Table of transverse speed of sound, Young's modulus and volume per atom for crystals that contain gallium

Using UPET with PET-MAD-S 1.6, transverse speed of sound, Young's modulus and volume per atom were computed for 10 crystals that contain gallium, and these values make up the table below.

| crystal | structure | transverse speed of sound (km/s) | Young's modulus (GPa) | volume per atom (Å³) |
|---|---|---|---|---|
| GaIn3Sb4 | Pmm2 | 2.007 | 58 | 33.40 |
| GaIn3Sb3P | Pmm2 | 2.102 | 62 | 30.91 |
| AlGa7Sb4As4 | P3m1 | 2.558 | 85 | 25.92 |
| AlGaIn6P8 | P1 | 2.781 | 88 | 24.32 |
| Al2GaAs3 | P3m1 | 3.077 | 100 | 22.88 |
| Al2Ga4AsP5 | Pmm2 | 3.541 | 117 | 20.73 |
| Al3Ga2InP5N | Cm | 3.660 | 122 | 19.32 |
| AlGa2P3 | I-4m2 | 3.703 | 121 | 20.33 |
| Al7GaP8 | Pm | 4.344 | 121 | 20.56 |
| ScAl4GaN6 | Cm | 5.141 | 253 | 11.19 |

The transverse speed of sound ranges from 2.007 km/s for GaIn3Sb4 up to 5.141 km/s for ScAl4GaN6. Next, set Young's modulus against transverse speed of sound. On the whole, the crystals with a higher Young's modulus are those with a higher transverse speed of sound. Compare Al3Ga2InP5N with Al7GaP8. With 122 GPa against 121 GPa, Al3Ga2InP5N has the higher Young's modulus, and still its transverse speed of sound is lower: 3.660 km/s against 4.344 km/s.